**Screening results: interlayer binding energy and electron affinity for sheets that contain selenium**

We ran r2SCAN+D3(BJ) calculations in VASP for 6 sheets that contain selenium. The table gives the resulting interlayer binding energy and electron affinity for each of them.

| crystal | form | binding energy of the two layers (J/m²) | electron affinity (eV) |
|---|---|---|---|
| Bi2TeSe2 | turned 180°, Se over Se | 0.172 | 4.688 |
| SnSe2 | parallel, Se over Se | 0.171 | 5.266 |
| HfTeSe | turned 180°, Se over Te | 0.210 | 4.811 |
| GaSe | parallel, Se over Ga | 0.253 | 3.663 |
| Sb2TeSe2 | parallel, Se over Se | 0.189 | 4.575 |
| BiSbTeSe2 | parallel, Se over Se | 0.183 | 4.654 |

On the whole, the electron affinity and the interlayer binding energy run against each other: where the electron affinity is larger, the interlayer binding energy tends to be lower. Compare HfTeSe with BiSbTeSe2: the electron affinity is larger for HfTeSe (4.811 eV against 4.654 eV), while the interlayer binding energy is higher (0.210 J/m² against 0.183 J/m²). At the top of the range, the electron affinity of SnSe2 is largest, at 5.266 eV. At the bottom sits GaSe, with 3.663 eV.